The following table gives the band gap, electron affinity and ionisation energy for 6 films with (10-10) faces. The values are results of PBEsol calculations run in GPAW 26.7.0.

```
crystal,crystal structure,film,band gap (eV),electron affinity (eV),ionisation energy (eV)
SiO2(10-10),–,"7 Å, O at the surface",2.2,5.26,7.42
Ba3Cl5F(10-10),–,"14 Å, F at the surface",4.8,2.05,6.84
Ca2PbF6(10-10),P-3m1,10.3 Å,4.6,2.05,6.67
MgTe(10-10),P6_3mc,3.9 Å,2.8,3.02,5.84
AlAs(10-10),wurtzite,13.9 Å,1.4,3.96,5.36
Ge(10-10),P6_3/mmc,"13.9 Å, H-capped",0.4,3.77,4.19
```

- The band gap ranges from 0.4 eV for Ge(10-10) to 4.8 eV for Ba3Cl5F(10-10).
- As a rule, though not without exceptions, a larger band gap is accompanied by a smaller electron affinity.
- The trend does not hold for all pairs. The band gap of SiO2(10-10) is larger than that of Ge(10-10) (2.2 eV against 0.4 eV), but its electron affinity is larger (5.26 eV against 3.77 eV).